Each of the 7 films with (001) faces that contain oxygen below was calculated with PBE in VASP, and the table gives the resulting electron affinity and minimum direct gap.

| crystal | crystal structure | film | electron affinity (eV) | minimum direct gap (eV) |
|---|---|---|---|---|
| AlInO3(001) | C2/m | 17.6 Å | 5.33 | 0.97 |
| Al4GeO8(001) | C2/m | 22.8 Å | 4.63 | 1.95 |
| Si3GeO8(001) | Immm | 9.2 Å | 5.40 | 2.14 |
| KIO4(001) | I4_1/a | 6.5 Å | 5.18 | 2.61 |
| MgGeO3(001) | C2/m | 11.9 Å | 4.58 | 2.63 |
| LaScO3(001) | Pnma | 5.7 Å | 2.03 | 3.29 |
| La2SO6(001) | C2/c | 12.1 Å | 1.09 | 3.98 |

The minimum direct gap is largest for La2SO6(001) (3.98 eV) and smallest for AlInO3(001) (0.97 eV). Sorting by minimum direct gap roughly sorts by electron affinity as well, but in the opposite direction. This does not hold for Si3GeO8(001) against AlInO3(001). With 2.14 eV its minimum direct gap is larger than the 0.97 eV of AlInO3(001), but its electron affinity is larger: 5.40 eV compared with 5.33 eV.